Work function, surface energy, density of states near the Fermi level and mean nearest-neighbour distance calculated for films with (001) faces

A table of 10 films with (001) faces is given below, with the work function, surface energy, density of states near the Fermi level and mean nearest-neighbour distance of each. These quantities were computed with r2SCAN, and the unnamed code was used for the calculations.

```
crystal         crystal structure    film  work function (eV)  surface energy (J/m²)  DOS within 0.2 eV of the Fermi level (states/eV per atom)  mean nearest-neighbour distance (Å)
Ir(001)                       fcc   3.8 Å                 5.8                  3.130                                                        1.8                                2.581
NbPSe(001)                   Immm   6.2 Å                 5.1                  1.128                                                        0.4                                2.514
AlCo(001)                   P2_13  11.5 Å                 4.5                  2.416                                                        0.9                                2.361
Ag(001)                       fcc  10.3 Å                 4.1                  0.985                                                        0.2                                2.879
TiSi(001)                    Pnma  12.4 Å                 4.1                  2.594                                                        0.7                                2.458
BaPt4Si4(001)                I4/m   9.2 Å                 4.0                  1.088                                                        0.3                                2.485
In2Ni3Bi2(001)               C2/m  10.5 Å                 3.9                  0.564                                                        0.5                                2.582
Y4ScAs5(001)                 I4/m   8.5 Å                 3.8                  0.729                                                        0.0                                2.810
TiSiGe(001)                  C2/c   4.4 Å                 3.8                  1.625                                                        0.6                                2.504
TiSi2(001)                   Fddd  10.6 Å                 3.6                  2.007                                                        0.5                                2.505
```

For Ir(001), the surface energy is highest in the table, at 3.130 J/m². For In2Ni3Bi2(001), it is lowest, at 0.564 J/m². When the crystals are compared in pairs, the one with the higher density of states near the Fermi level usually also has the higher surface energy. Not all crystals follow the trend, as In2Ni3Bi2(001) and BaPt4Si4(001) show. The density of states near the Fermi level is higher for In2Ni3Bi2(001) (0.5 states/eV per atom versus 0.3 states/eV per atom), but the surface energy of In2Ni3Bi2(001), 0.564 J/m², is lower than that of BaPt4Si4(001), 1.088 J/m².